# Table of ionisation energy, mean nearest-neighbour distance and band gap for films with (010) faces that contain selenium

The table below lists the ionisation energy, mean nearest-neighbour distance and band gap of 10 films with (010) faces that contain selenium, calculated with PBEsol in VASP 6.6.1.

| crystal | crystal structure | film | ionisation energy (eV) | mean nearest-neighbour distance (Å) | band gap (eV) |
|---|---|---|---|---|---|
| CsGaSe3(010) | P2_1/c | 6.4 Å | 4.342 | 2.62 | 2.01 |
| BiSbSe3(010) | Cc | 11.2 Å | 4.941 | 2.68 | 0.86 |
| BaAg2SnSe4(010) | I222 | 11.1 Å | 5.106 | 2.62 | 0.94 |
| Hg2SeS(010) | Cm | 4.3 Å | 5.534 | 2.48 | 1.46 |
| Zn2SeS(010) | Pmc2_1 | 6.7 Å | 5.612 | 2.33 | 1.84 |
| ZnCdSeS(010) | Pmc2_1 | 21.1 Å | 5.631 | 2.41 | 1.22 |
| Cd3Se2S(010) | Imm2 | 19.1 Å | 5.758 | 2.55 | 1.02 |
| ZnCdSe2(010) | Cm | 8.3 Å | 5.795 | 2.45 | 1.73 |
| Al2Se3(010) | Cc | 6.7 Å | 5.802 | 2.39 | 1.91 |
| Zn4SeS3(010) | Cm | 7.7 Å | 6.078 | 2.28 | 2.55 |

A higher ionisation energy mostly goes with a smaller mean nearest-neighbour distance in this table. Compare ZnCdSe2(010) and Zn2SeS(010): the ionisation energy is 5.795 eV for ZnCdSe2(010) and 5.612 eV for Zn2SeS(010), so ZnCdSe2(010) has the higher ionisation energy. Its mean nearest-neighbour distance, however, is larger: 2.45 Å against 2.33 Å. Of all entries, Zn4SeS3(010) has the highest ionisation energy (6.078 eV) and CsGaSe3(010) the lowest (4.342 eV).